# Table of density and volume per atom: crystals of space group P-43m that contain phosphorus

This table holds calculated density and volume per atom for 9 crystals of space group P-43m that contain phosphorus. The calculations were done in MACE 0.3.16 at the MACE-MPA-0 level. The mean atomic mass in the table is not a result of the calculations. It follows directly from the formula.

\begin{tabular}{lrrr}
\hline
crystal & density (g/cm³) & mean atomic mass (u) & volume per atom (Å³) \\
\hline
Cd4Cu4AsP3 & 6.4 & 72.64 & 18.821 \\
In4PN3 & 6.1 & 66.53 & 18.006 \\
Ga4PN3 & 5.3 & 43.99 & 13.815 \\
Ga4BiP3 & 5.1 & 72.60 & 23.778 \\
AlIn3P4 & 4.1 & 61.92 & 25.004 \\
Ge3P4 & 3.9 & 48.83 & 20.828 \\
Al4Sb3P & 3.8 & 63.02 & 27.184 \\
MgSc4P4O & 3.0 & 34.40 & 19.145 \\
Li4Mg4AsP3 & 2.2 & 24.40 & 18.422 \\
\hline
\end{tabular}

If one sorts the crystals by density, the mean atomic mass mostly increases along with it: a higher density tends to come with a higher mean atomic mass. Compare Ga4PN3 with Al4Sb3P. The density of Ga4PN3 is higher (5.3 g/cm³ against 3.8 g/cm³), while its mean atomic mass is lower (43.99 u against 63.02 u), contrary to the tendency. The volume per atom of Al4Sb3P is 27.184 Å³, that of Ga4PN3 only 13.815 Å³. This difference accounts for the lower density of Al4Sb3P, despite its heavier atoms, because density is the mean atomic mass divided by the volume per atom. The highest density in the table belongs to Cd4Cu4AsP3, at 6.4 g/cm³. The lowest belongs to Li4Mg4AsP3, at 2.2 g/cm³.